**Calculated lattice parameter a, Young's modulus and elastic constant C44 of crystals with the zinc-blende structure**

Calculations with vdW-DF-cx in SIESTA 5.4.2 supply the lattice parameter a, Young's modulus and elastic constant C44 of the 10 crystals with the zinc-blende structure shown below.

| crystal | a (Å) | Young's modulus (GPa) | C44 (GPa) |
|---|---|---|---|
| ZnO | 4.587 | 118.3 | 67 |
| GeSn | 6.188 | 75.9 | 38 |
| InP | 5.933 | 78.3 | 41 |
| CdSe | 6.088 | 38.8 | 22 |
| SiGe | 5.599 | 132.0 | 67 |
| HgSe | 6.116 | 18.8 | 13 |
| SiC | 4.390 | 435.1 | 243 |
| GaAs | 5.738 | 99.6 | 51 |
| InAs | 6.151 | 65.5 | 34 |
| ZnSe | 5.649 | 53.8 | 28 |

The lattice parameter a ranges from 4.390 Å for SiC to 6.188 Å for GeSn. Crystals with a higher elastic constant C44 tend, on the whole, to have a smaller lattice parameter a. Compare GeSn and CdSe: the elastic constant C44 is higher for GeSn (38 GPa against 22 GPa), whereas the lattice parameter a of GeSn is larger (6.188 Å against 6.088 Å). This does not follow the tendency. An additional case of this kind is given by InP and ZnSe, for which the higher elastic constant C44 belongs to InP (41 GPa, compared with 28 GPa for ZnSe), whereas the lattice parameter a of InP is larger (5.933 Å, compared with 5.649 Å). In the series ZnSe 5.649 Å, CdSe 6.088 Å, HgSe 6.116 Å, only one element changes, descending one group of the periodic table, and the lattice parameter a increases at each step.